Calculated values of ionisation energy and band gap for sheets that contain selenium

Listed below are 15 sheets that contain selenium. For each, the ionisation energy and band gap were obtained by calculation with PBE+D3(BJ) in the unnamed plane-wave code.

```
crystal,form,ionisation energy (eV),band gap (eV)
TiSn3SeS7,single layer,6.39,0.5
Hf3Se2S4,2 layers,5.81,0.7
Ga3SeS2,2 layers,5.72,1.8
HfSeS,3 layers,5.70,0.6
PtSe2,single layer,5.65,1.4
GaIn2Se3,2 layers,5.57,1.2
GaSe,"turned 180°, Se over Se",5.57,1.7
MoSeS,single layer,5.54,1.6
Bi2Se3,3 layers,5.50,0.4
HfSe2,"turned 180°, Se over Se",5.45,0.4
AgBiP2Se6,2 layers,5.43,1.4
As2Se3,4 layers,5.09,0.6
Sb2Se3,2 layers,4.97,0.8
WSe2,2 layers,4.92,1.3
WMoSe4,4 layers,4.88,0.9
```

The highest ionisation energy in the table belongs to TiSn3SeS7, with 6.39 eV, and the lowest to WMoSe4, with 4.88 eV. The band gap gives no reliable indication of the ionisation energy in this set. The 5 crystals that contain sulfur have a mean ionisation energy of 5.83 eV. For the remaining crystals the mean is 5.30 eV.